**A table of volume per atom, density and Fermi velocity for crystals that contain bismuth**

The following table collects volume per atom, density and Fermi velocity for 9 crystals that contain bismuth. These are calculated values, obtained with r2SCAN using VASP. We should keep in mind that the mean atomic mass is taken from the formula. It is not a calculated result.

| crystal | structure | volume per atom (Å³) | mean atomic mass (u) | density (g/cm³) | mean Fermi velocity (×10⁵ m/s) |
|---|---|---|---|---|---|
| ErNiBi | half-Heusler | 22.0 | 145.0 | 10.92 | 1.15 |
| CoCuSnBi | P3m1 | 18.7 | 112.5 | 9.99 | 5.15 |
| ScBi | rock salt | 27.2 | 127.0 | 7.75 | 6.23 |
| MgNiBi | half-Heusler | 19.9 | 97.3 | 8.12 | 6.95 |
| CaPbBi2 | P4/mmm | 30.7 | 166.3 | 9.00 | 7.36 |
| AgBi | NiAs type | 25.6 | 158.4 | 10.26 | 8.88 |
| LiBi | R-3m | 24.0 | 108.0 | 7.48 | 10.15 |
| SnBi | I-4m2 | 30.9 | 163.8 | 8.81 | 11.24 |
| BiTe | rock salt | 33.9 | 168.3 | 8.25 | 11.98 |

The volume per atom of BiTe, 33.9 Å³, is the largest in the table, while that of CoCuSnBi, 18.7 Å³, is the smallest. If we compare the volume per atom with the mean atomic mass, we see a general tendency for a larger volume per atom to come with a higher mean atomic mass. We should not read too much into this tendency. For ScBi the volume per atom is 27.2 Å³ and for ErNiBi it is 22.0 Å³, so ScBi has the larger volume per atom. Its mean atomic mass, however, is lower, at 127.0 u against 145.0 u.